**Status of the band gaps calculations for crystals of space group P4/mmm**

In this round I calculated band gaps for 12 crystals of space group P4/mmm using GPAW with HSE06@PBE, and I list the values here. Before these calculations, the structures had been relaxed with r2SCAN. The mean atomic mass in the table is not a calculated result. It follows directly from the formula of each crystal.

<table>
<tr><th>crystal</th><th>mean atomic mass (u)</th><th>band gap (eV)</th></tr>
<tr><td>Ba4SrSn5O15</td><td>58.8</td><td>2.579</td></tr>
<tr><td>MgZrAl2O6</td><td>26.5</td><td>3.842</td></tr>
<tr><td>BaCaZr2O6</td><td>45.6</td><td>5.105</td></tr>
<tr><td>Sr3Zr2PbO9</td><td>53.1</td><td>2.378</td></tr>
<tr><td>KLaHf2O6</td><td>63.1</td><td>5.249</td></tr>
<tr><td>BaSrO4</td><td>48.2</td><td>4.266</td></tr>
<tr><td>ZrAl2PbO6</td><td>44.8</td><td>3.217</td></tr>
<tr><td>CsLaSb2O7</td><td>57.0</td><td>1.804</td></tr>
<tr><td>BaHfSO2</td><td>76.0</td><td>3.642</td></tr>
<tr><td>CaZrAl2O6</td><td>28.1</td><td>3.662</td></tr>
<tr><td>BaZrAl2O6</td><td>37.9</td><td>3.586</td></tr>
<tr><td>SrZrAl2O6</td><td>32.9</td><td>3.631</td></tr>
</table>

The values of mean atomic mass do not follow the band gap in any obvious way. KLaHf2O6 comes out with the largest band gap in the table, 5.249 eV, while the smallest band gap, 1.804 eV, belongs to CsLaSb2O7. The band gap of BaHfSO2, 3.642 eV, is close to that of CaZrAl2O6, 3.662 eV. The mean atomic mass is not, since I get 76.0 u and 28.1 u. I should add that these calculations say nothing about whether every one of these crystals can be made. Some exist only on paper.